Lattice parameter a and density of crystals of space group Pmm2 that contain selenium

For 16 crystals of space group Pmm2 that contain selenium, the lattice parameter a and density were calculated with UPET at the PET-OMat-S+D3(BJ) level and are given in the table. The column of mean atomic mass is derived from the formula of each crystal rather than calculated.

```
crystal        a (Å)  mean atomic mass (u)  density (g/cm³)
Cd4Te3Se        4.54                   114             5.71
CdHgTeSe        4.50                   130             6.74
Cd2Hg2Te2SeS    4.45                   124             6.64
ZnHgTeSe        4.29                   118             6.84
ZnPbTeSe        4.29                   120             6.78
Zn2CdHgTe2Se2   4.28                   107             6.23
Cd4Se3S         4.28                    90             5.37
Zn3CdSe4        4.07                    78             5.39
AlAuTeSe        4.05                   108             7.52
AlAuSeS         3.90                    84             6.72
Zr3HfSe8        3.74                    90             5.83
Zr3TiSe8        3.69                    79             5.34
W3MoSe8         3.28                   107             8.88
W3MoSe4S4       3.21                    91             8.08
W2SeS3          3.18                    90             8.25
Mo2SeS3         3.18                    61             5.64
```

Crystals with a larger lattice parameter a mostly also have a higher mean atomic mass. Zn3CdSe4 has a larger lattice parameter a than W3MoSe4S4 (4.07 Å against 3.21 Å), but its mean atomic mass is lower (78 u against 91 u). For W3MoSe4S4 and Mo2SeS3, the lattice parameter a is nearly the same (3.21 Å, 3.18 Å), whereas the mean atomic mass is 91 u for W3MoSe4S4 and 61 u for Mo2SeS3.

Whether all of these crystals can actually be made is not shown by such calculations. Several exist only on paper.